A table of crystals of two elements with Young's modulus, heat capacity at 300 K and Debye temperature

We ran PET-OMAD-S in UPET 0.3.1 on 11 crystals of two elements. What came out is the Young's modulus, heat capacity at 300 K and Debye temperature you see in the table.

\begin{tabular}{lrrr}
\hline
crystal & Young's modulus (GPa) & isobaric heat capacity at 300 K (J/(K·mol of atoms)) & elastic Debye temperature (K) \\
\hline
VN (WC type) & 605.07 & 16.8 & 1019.9 \\
MoC (WC type) & 522.49 & 17.9 & 746.9 \\
GeO2 (P4\_12\_12) & 49.32 & 17.9 & 320.3 \\
NiCu2 (fluorite) & 15.23 & 23.4 & 116.9 \\
FeTe2 (Pa-3) & 189.09 & 23.7 & 364.8 \\
TaMo (P4/nmm) & 187.08 & 23.8 & 292.5 \\
SiSn7 (P-43m) & 46.42 & 23.9 & 187.6 \\
HfW2 (cubic Laves) & 216.29 & 24.1 & 279.9 \\
AgPd (P4/mmm) & 129.89 & 24.6 & 274.6 \\
Ba3Sr (Fm-3m) & 13.30 & 24.9 & 103.5 \\
LaPt2 (cubic Laves) & 149.02 & 25.0 & 239.8 \\
\hline
\end{tabular}

Put the heat capacity at 300 K next to the Debye temperature. Mostly, when one goes up, the other goes down. But look at HfW2 and NiCu2. HfW2 has the higher heat capacity at 300 K, 24.1 J/(K·mol of atoms) against 23.4 J/(K·mol of atoms). Yet its Debye temperature is higher: 279.9 K against 116.9 K. The heat capacity at 300 K runs from 16.8 J/(K·mol of atoms) for VN up to 25.0 J/(K·mol of atoms) for LaPt2.